Computed volume per atom, formation energy and minimum direct gap for crystals that contain fluorine

This memo reports the volume per atom, formation energy and minimum direct gap of 9 crystals that contain fluorine. All values were calculated with PBE+SOC using SIESTA.

| crystal | structure | volume per atom (Å³) | formation energy (eV/atom) | minimum direct gap (eV) |
|---|---|---|---|---|
| CsCaF3 | cubic perovskite | 18.77 | -3.7391 | 7.017 |
| CsCdF3 | cubic perovskite | 18.39 | -2.7041 | 4.210 |
| NaClF2 | R-3m | 16.73 | -1.6290 | 2.986 |
| CsHgF3 | cubic perovskite | 19.63 | -2.3628 | 2.818 |
| NaBrF2 | R-3m | 19.52 | -1.7063 | 2.728 |
| NaIF2 | R-3m | 23.81 | -1.7928 | 2.296 |
| Cs2CdHgF6 | Fm-3m | 19.43 | -2.4353 | 2.026 |
| CsPbF3 | cubic perovskite | 23.02 | -2.6623 | 1.822 |
| BaSrNF | R3m | 21.53 | -2.0396 | 1.700 |

The largest minimum direct gap in the table belongs to CsCaF3 (7.017 eV). The smallest belongs to BaSrNF (1.700 eV). In general, crystals with a larger minimum direct gap have a smaller volume per atom, although the relation is not strict.

The tendency is not followed by CsCaF3 and NaClF2. Here CsCaF3 has the larger minimum direct gap, 7.017 eV compared with 2.986 eV, while its volume per atom of 18.77 Å³ is larger than the value of 16.73 Å³ for NaClF2. Going down the group for the one changing element, the minimum direct gap decreases consistently: NaClF2 2.986 eV, NaBrF2 2.728 eV, NaIF2 2.296 eV.